Below are 10 crystals of three elements. For each one, VASP 6.6.1 calculations at the r2SCAN level give the density and volume per atom shown.

| crystal | density (g/cm³) | volume per atom (Å³) |
|---|---|---|
| TaNbN2 (Amm2) | 11.8 | 10.7 |
| ZrHfN2 (Pmma) | 10.5 | 11.8 |
| BaAu2Se2 (I4/mmm) | 9.2 | 24.7 |
| NbCoGe (half-Heusler) | 8.2 | 15.2 |
| Mo3B2C (Amm2) | 8.1 | 11.0 |
| Cd3Hg2Te5 (R3m) | 6.5 | 35.4 |
| Pd3PtSi8 (C2/m) | 6.4 | 15.9 |
| Ti3SiO8 (C2/m) | 4.3 | 9.8 |
| Cs2CrF6 (Fm-3m) | 4.0 | 19.7 |
| CaSiO3 (R-3c) | 2.8 | 13.8 |

Cd3Hg2Te5 has the largest volume per atom in the table, 35.4 Å³, and Ti3SiO8 has the smallest, 9.8 Å³. In this table the volume per atom does not follow the density in any clear way. To get the density, divide the mean atomic mass (in u) by the volume per atom (in Å³) and multiply the result by 1.6605. This gives g/cm³. Compare Cd3Hg2Te5 with Pd3PtSi8. Their densities almost match, at 6.5 g/cm³ and 6.4 g/cm³, while their volumes per atom differ clearly, at 35.4 Å³ and 15.9 Å³.